For this numerical experiment the change in volume per atom, density of states near the Fermi level and distance to the site's neighbours of 6 indium-doped crystals that contain arsenic were calculated with PBEsol, using VASP, and the results are collected in the following table.

| crystal | crystal structure | defect | change in volume (%) | DOS within 0.4 eV of the Fermi level (states/eV per atom) | mean distance to neighbours (Å) |
|---|---|---|---|---|---|
| AlGaAsN | R3m | In-doped, cell of 28 atoms | 2.62 | 0.2 | 2.436 |
| NbSiAs | P4/nmm | In-doped, cell of 24 atoms | 2.46 | 0.3 | 2.654 |
| LiFeAs | P4/nmm | In-doped, cell of 24 atoms | 2.41 | 0.6 | 2.774 |
| Al2Ga4As3N3 | P3m1 | In-doped, cell of 36 atoms | 1.27 | 0.1 | 2.292 |
| CdSnAs2 | R-3m | In-doped, cell of 28 atoms | -0.17 | 0.5 | 2.819 |
| Ni2BiAs | P-6m2 | In-doped, cell of 32 atoms | -0.99 | 0.6 | 2.584 |

At the upper end of the distance to the site's neighbours values stands In-doped CdSnAs2 with 2.819 Å, and at the lower end stands In-doped Al2Ga4As3N3 with 2.292 Å. A general tendency emerges from the data, in that a higher density of states near the Fermi level is usually found in crystals with a larger distance to the site's neighbours. One pair that departs from this trend is In-doped CdSnAs2 and In-doped Ni2BiAs. Although the distance to the site's neighbours of In-doped CdSnAs2 is larger (2.819 Å compared with 2.584 Å), its density of states near the Fermi level of 0.5 states/eV per atom is lower than the 0.6 states/eV per atom found for In-doped Ni2BiAs.